Computed change in volume per atom, substitution energy and distance to the site's neighbours of indium-doped crystals that contain tin

The table covers 9 indium-doped crystals that contain tin. Their change in volume per atom, substitution energy and distance to the site's neighbours were not measured but calculated, using PET-OMat-S as implemented in UPET 0.3.1.

```
crystal	crystal structure	defect	change in volume (%)	substitution energy (eV)	mean distance to neighbours (Å)
SnPbSeS	R3m	In-doped, cell of 28 atoms	-0.54	0.143	2.99
Sn	I4/mmm	In-doped, cell of 32 atoms	0.05	0.017	3.56
Sr4SnO6	R-3c	In-doped, cell of 44 atoms	0.16	1.518	2.23
Ge2Sn	P3m1	In-doped, cell of 24 atoms	-0.11	0.306	2.64
Ge5Sn	P3m1	In-doped, cell of 24 atoms	-0.26	0.331	2.62
CdSnSe2	P4/mmm	In-doped, cell of 32 atoms	0.99	-0.012	3.11
SnSiO4	P-42_1m	In-doped, cell of 24 atoms	0.95	1.736	2.13
Sn3PbSe4	Pm-3m	In-doped, cell of 32 atoms	-0.30	0.041	3.07
HfSnO4	P-42_1m	In-doped, cell of 24 atoms	1.35	7.644	2.18
```

A higher substitution energy tended to go with a smaller distance to the site's neighbours in this table. Not every pair followed it. In-doped Sn had a higher substitution energy than In-doped CdSnSe2 (0.017 eV against -0.012 eV), but a distance to the site's neighbours of 3.56 Å, which was larger than the 3.11 Å of In-doped CdSnSe2. The substitution energy was highest for In-doped HfSnO4 and lowest for In-doped CdSnSe2, with values of 7.644 eV and -0.012 eV. Averaged over the 3 crystals that contain oxygen, the substitution energy was 3.633 eV. For the remaining crystals the mean was 0.138 eV.